Calculated defect formation energy and outward shift of the neighbours of point defects in crystals that contain zinc

We calculate defect formation energy and outward shift of the neighbours for 9 point defects in crystals that contain zinc with MACE-MPA-0, using MACE 0.3.16, and list them below.

| crystal | crystal structure | defect | defect formation energy (eV) | mean outward shift of neighbours (Å) |
|---|---|---|---|---|
| Mg5ZnO6 | C2/m | O vacancy (next to 4 Mg and 2 Zn), cell of 23 atoms | 5.969 | -0.04 |
| HfZn2SnO6 | R3 | Sn-on-Hf antisite, cell of 40 atoms | 5.655 | 0.01 |
| InGaZnO4 | R3m | O vacancy (next to 1 Ga), +0.8% biaxial strain in the (0001) plane, cell of 27 atoms | 4.582 | 0.31 |
| Zn2SeS | P-4m2 | Zn-on-Se antisite, cell of 32 atoms | 3.509 | 0.10 |
| Mg2Zn4Te5Se | P3m1 | Zn-on-Te antisite (site 5 of 5), cell of 36 atoms | 2.837 | 0.07 |
| Zn3Al5Au4 | P-42m | Al vacancy (site 1 of 4), cell of 23 atoms | 1.468 | 0.04 |
| Zn3Hg2Se3S2 | R3m | Hg vacancy (next to 3 S and 1 Se), cell of 29 atoms | 1.450 | -0.23 |
| ZnAlInS4 | R3m | In-on-Zn antisite, cell of 28 atoms | 0.565 | 0.10 |
| ZnAl6Pd | Pmmm | Pd-on-Al antisite (site 3 of 3), cell of 32 atoms | -1.364 | -0.02 |

The table shows no consistent connection between outward shift of the neighbours and defect formation energy. The defects are neutral. Their energies refer to atoms exchanged with the pure elements.